Listed here are 8 films that contain caesium together with their mean nearest-neighbour distance, density of states near the Fermi level, surface energy and band gap. All values were obtained from PBEsol calculations carried out in GPAW.

| crystal | crystal structure | film | mean nearest-neighbour distance (Å) | DOS within 0.2 eV of the Fermi level (states/eV per atom) | surface energy (J/m²) | band gap (eV) |
|---|---|---|---|---|---|---|
| Cs2Rb(010) | Fmmm | 18.9 Å | 5.032 | 1.13 | 0.1 | 0.0 |
| CsSi(001) | Cmcm | 5.8 Å | 2.902 | 1.02 | 0.4 | 0.0 |
| CsK(101) | P4/mmm | 11.7 Å | 4.773 | 0.94 | 0.1 | 0.0 |
| Cs2GeCS(11-20) | P-6m2 | 7.1 Å | 2.766 | 0.86 | -0.3 | 0.0 |
| CsMnP(100) | P4/nmm | 7.6 Å | 2.623 | 0.71 | 0.6 | 0.0 |
| CsFe2As2(101) | I4/mmm | 3.6 Å | 2.565 | 0.70 | 0.9 | 0.0 |
| CsC8(10-10) | P6/mmm | 8.6 Å | 1.609 | 0.60 | 2.7 | 0.0 |
| CsCoCuS2(100) | I-4m2 | 5.7 Å | 2.430 | 0.55 | 0.4 | 0.0 |

A higher surface energy tends to go with a smaller mean nearest-neighbour distance, although the relation is not strict. Compared with Cs2GeCS(11-20), Cs2Rb(010) has a higher surface energy (0.1 J/m² versus -0.3 J/m²) but a larger mean nearest-neighbour distance (5.032 Å versus 2.766 Å), contrary to the general pattern. Of the crystals listed, CsC8(10-10) has the highest surface energy, at 2.7 J/m², and Cs2GeCS(11-20) has the lowest, at -0.3 J/m².